Calculated surface energy, ionisation energy and band gap for films that contain zinc

I ran 8 films that contain zinc through VASP 6.6.1 at the r2SCAN level. The table gives their surface energy, ionisation energy and band gap.

\begin{tabular}{lrrrrr}
\hline
crystal & crystal structure & film & surface energy (J/m²) & ionisation energy (eV) & band gap (eV) \\
\hline
BaZn2P2(100) & I4/mmm & 5.9 Å & 0.98 & 3.86 & 0.31 \\
SrZn2P2(11-20) & P-3m1 & 4.0 Å & 0.70 & 4.20 & 1.86 \\
CaZn2P2(11-20) & P-3m1 & 6.0 Å & 0.91 & 4.41 & 1.06 \\
ZnO(110) & rock salt & 9.1 Å & 1.75 & 5.28 & 0.45 \\
MgZnO2(11-20) & P3m1 & 8.2 Å & 1.36 & 5.87 & 2.62 \\
ZnSe(110) & zinc blende & 10.0 Å & 0.43 & 5.95 & 2.32 \\
Zn2Cd2HgS5(11-20) & R3m & 8.0 Å & 0.34 & 6.23 & 2.02 \\
ZnF2(001) & rutile & 4.7 Å & 0.92 & 7.99 & 4.51 \\
\hline
\end{tabular}

- BaZn2P2(100) has the smallest band gap here, 0.31 eV. At the other end is ZnF2(001), with 4.51 eV.
- Ionisation energy and band gap tend to go together. Where the ionisation energy is higher, the band gap is usually larger too.
- ZnO(110) and SrZn2P2(11-20) go against this. ZnO(110) has the higher ionisation energy of the two (5.28 eV against 4.20 eV), but its band gap is smaller: 0.45 eV against 1.86 eV.
- The 3 crystals that contain phosphorus have a mean band gap of 1.08 eV. The others average 2.38 eV.